In the following table I have gathered the volume per atom, longitudinal speed of sound, minimum optical phonon frequency and Young's modulus of 7 crystals of space group Cm, which were obtained from SevenNet-l3i5+D3(BJ) calculations carried out in SevenNet 0.13.0.

| crystal | volume per atom (Å³) | longitudinal speed of sound (km/s) | min. optical phonon at Γ (cm⁻¹) | Young's modulus (GPa) |
|---|---|---|---|---|
| AlGa4As4P | 22.3 | 4.8 | 68.3 | 80 |
| AlInSe3 | 24.1 | 3.9 | 34.4 | 53 |
| AlInS3 | 20.7 | 5.0 | 48.5 | 68 |
| KPH2SeO3 | 14.9 | 3.9 | 77.3 | 34 |
| ScInO3 | 12.8 | 6.0 | 54.6 | 108 |
| AlInO3 | 11.2 | 5.9 | 91.3 | 154 |
| Sc3AlInN5 | 11.0 | 8.4 | 131.1 | 297 |

Crystals with a higher longitudinal speed of sound tend to have a higher Young's modulus as well, although this is a general tendency and not a strict rule. Not all crystals fit this pattern, as the case of AlInS3 and AlGa4As4P shows: the longitudinal speed of sound of AlInS3 is higher (5.0 km/s against 4.8 km/s), while its Young's modulus is lower (68 GPa against 80 GPa).